Formation energy and minimum direct gap of crystals that contain gallium from calculation

The following table gives calculated values of formation energy and minimum direct gap for 14 crystals that contain gallium. The calculations were carried out in ABINIT at the PBE level. No calculation was needed for the mean atomic mass, which is obtained directly from the chemical formula.

```
crystal            formation energy (eV/atom)  mean atomic mass (u)  minimum direct gap (eV)
LiGaF4 (R-3m)                         -2.5217                  25.4                    4.702
AlGaIn2O6 (R3)                        -1.8986                  42.2                    2.044
Sc2GaN3 (C2/m)                        -1.2478                  33.6                    1.119
GaAl3N4 (Cm)                          -1.1649                  25.8                    3.369
GaAlN2 (Cm)                           -0.9287                  31.2                    2.800
Sc2AlGaIn2N6 (Pm)                     -0.6586                  41.7                    1.731
AlGa2BN4 (Cm)                         -0.6446                  29.2                    2.686
Al3GaP4 (P-43m)                       -0.5825                  34.3                    1.677
Al2Ga3As3P2 (R3m)                     -0.4508                  55.0                    0.911
Ga4AsP3 (Cm)                          -0.3962                  55.8                    1.138
GaInAsP (R3m)                         -0.2978                  72.6                    0.153
GaB5P6 (Cm)                           -0.2787                  25.8                    0.439
Ga2InN3 (Imm2)                        -0.2410                  49.4                    0.600
GaBP2 (P-4m2)                         -0.1948                  35.6                    0.758
```

Within the table, GaBP2 has the highest formation energy, at -0.1948 eV/atom, while LiGaF4 has the lowest, at -2.5217 eV/atom. A general tendency emerges from the data, in that a smaller minimum direct gap is usually found in crystals with a higher formation energy.

Not all crystals follow the trend, as AlGa2BN4 and Sc2GaN3 show. The formation energy is higher for AlGa2BN4 (-0.6446 eV/atom versus -1.2478 eV/atom), but the minimum direct gap of AlGa2BN4, 2.686 eV, is larger than that of Sc2GaN3, 1.119 eV. Averaged over the 6 crystals that contain phosphorus, the formation energy comes to -0.3668 eV/atom, compared with -1.1632 eV/atom for the others.